Table of mean nearest-neighbour distance, density of states near the Fermi level and Fermi velocity for crystals that contain niobium

12 crystals that contain niobium were calculated with PBE in VASP. The table gives their mean nearest-neighbour distance, density of states near the Fermi level and Fermi velocity. The mean atomic mass is derived from the composition alone, not from the calculations.

\begin{tabular}{lrrrr}
\hline
crystal & mean atomic mass (u) & mean nearest-neighbour distance (Å) & DOS within 0.2 eV of the Fermi level (states/eV per atom) & mean Fermi velocity (×10⁵ m/s) \\
\hline
Nb2CN (R-3m) & 53 & 2.2050 & 0.3 & 7.2 \\
HfNbCN (R3m) & 74 & 2.2457 & 0.3 & 6.5 \\
TiNbCN (R3m) & 42 & 2.1652 & 0.4 & 6.1 \\
NbPt2 (Immm) & 161 & 2.8125 & 0.6 & 5.9 \\
TaNbAl2 (I4/mmm) & 82 & 2.8328 & 0.4 & 5.8 \\
NbMoN2 (P4/mmm) & 54 & 2.1970 & 0.7 & 5.3 \\
HfNb (R-3m) & 136 & 3.0562 & 1.5 & 4.8 \\
Nb2B (CdI2 type) & 66 & 2.2672 & 0.7 & 3.7 \\
ScNb (WC type) & 69 & 3.0663 & 1.1 & 2.9 \\
ZrNbC (P3m1) & 65 & 2.2356 & 1.0 & 2.7 \\
NbCoSb (half-Heusler) & 91 & 2.5845 & 1.4 & 2.1 \\
YNbZnPd (Pm) & 88 & 2.7663 & 1.0 & 1.8 \\
\hline
\end{tabular}

Where the mean atomic mass is higher, the mean nearest-neighbour distance is usually larger too. NbCoSb and ScNb go against this: NbCoSb has the higher mean atomic mass (91 u against 69 u), yet its mean nearest-neighbour distance is smaller, 2.5845 Å against 3.0663 Å. The mean nearest-neighbour distance ranges from 2.1652 Å for TiNbCN to 3.0663 Å for ScNb.